Calculated minimum direct gaps of crystals that contain silicon

Calculations with LDA in VASP supply the minimum direct gaps of 11 crystals that contain silicon, and these values make up the table below. The crystal structures used here had previously been relaxed with r2SCAN. Unlike the other columns, the mean atomic mass is not calculated but obtained from the formula of each crystal.

```
crystal          structure  minimum direct gap (eV)  mean atomic mass (u)
Na2La2Si3O10        I4/mmm                     3.54                    33
SiGe           zinc blende                     1.49                    50
Ge2SiN4              I-42d                     2.78                    33
Y2Si2O7             P2_1/c                     4.86                    31
Si3GeO8               P2/m                     4.01                    24
Li2La2Si3O10        I4/mmm                     3.66                    32
Mg2Si         antifluorite                     1.79                    26
Si3Ge               P2_1/m                     0.24                    39
Ca2SiO4             I4/mmm                     4.94                    25
K3SiF7              P4/mbm                     6.03                    25
K2La2Si3O10         I4/mmm                     3.28                    35
```

A higher mean atomic mass is generally accompanied by a smaller minimum direct gap in this table. One exception is Na2La2Si3O10. Its mean atomic mass of 33 u exceeds the 26 u of Mg2Si, while its minimum direct gap, at 3.54 eV, is larger than that of Mg2Si, at 1.79 eV.

If we separate the 4 crystals that contain germanium from the rest, we find a mean minimum direct gap of 2.13 eV for them and of 4.01 eV for the others. Of the crystals in the table, K3SiF7 has the largest minimum direct gap, at 6.03 eV, and Si3Ge the smallest, at 0.24 eV. The minimum direct gap decreases steadily along Li2La2Si3O10 3.66 eV, Na2La2Si3O10 3.54 eV, K2La2Si3O10 3.28 eV, where one element is replaced by the next one down its group.

These calculations say nothing about whether all of the crystals can be made. Some are purely hypothetical and exist only on paper.